Calculated minimum optical phonon frequency and volume per atom of 13 crystals of space group P6_3mc. Method LDA, program VASP 6.6.1.

| crystal | min. optical phonon at Γ (cm⁻¹) | volume per atom (Å³) |
|---|---|---|
| MoSeS | 32.5 | 18.2 |
| MoSiC2 | 76.6 | 11.3 |
| MgZnSe2 | 34.6 | 23.5 |
| SiGe | 61.2 | 21.1 |
| AlB2N3 | 122.1 | 7.3 |
| NaCdP | 29.4 | 23.9 |
| In3AsP2 | 31.5 | 25.7 |
| MgS | 60.1 | 21.9 |
| HgS | 22.7 | 24.8 |
| TiGeC2 | 77.0 | 12.2 |
| SiC | 191.1 | 10.2 |
| ZnS | 54.0 | 18.7 |
| NaMgP | 63.3 | 23.5 |

Volume per atom ranges from 7.3 Å³ for AlB2N3 to 25.7 Å³ for In3AsP2. Volume per atom tends to fall as minimum optical phonon frequency rises in this table. An exception is NaMgP: its minimum optical phonon frequency is higher than that of MoSeS (63.3 cm⁻¹ against 32.5 cm⁻¹), yet its volume per atom is larger (23.5 Å³ against 18.2 Å³). Crystals that contain carbon (3 of them) average 11.2 Å³ in volume per atom, against 20.9 Å³ for the others. Volumes from LDA tend to be slightly too small, which makes the densities slightly too high.